### Survey of ionisation energy, layer spacing and effective electron mass in sheets that contain tellurium

The table below lists the ionisation energy, layer spacing and effective electron mass of 6 sheets that contain tellurium, all calculated with HSE06+D3 in VASP 6.6.1.

| crystal | form | ionisation energy (eV) | layer spacing (Å) | electron mass (mₑ) |
|---|---|---|---|---|
| YSiTe3 | 3 layers | 6.15 | 7.423 | 0.317 |
| InSiTe3 | 3 layers | 5.59 | 7.264 | 0.277 |
| In2TeSe | 2 layers | 5.95 | 9.091 | 0.157 |
| SiBiTe3 | 2 layers | 5.47 | 7.359 | 0.126 |
| Bi2Te3 | 2 layers | 5.42 | 10.679 | 0.092 |
| As2Te2S | 3 layers | 5.04 | 9.698 | 0.090 |

Bi2Te3 stands out with the largest layer spacing in the table (10.679 Å), and InSiTe3 has the smallest layer spacing (7.264 Å). The effective electron mass and the layer spacing pull in opposite directions. A larger effective electron mass usually means a smaller layer spacing. Compare YSiTe3 with InSiTe3: the effective electron mass is larger for YSiTe3 (0.317 mₑ against 0.277 mₑ), while the layer spacing is larger (7.423 Å against 7.264 Å). The mean layer spacing is 7.349 Å among the 3 crystals that contain silicon and 9.823 Å among the rest.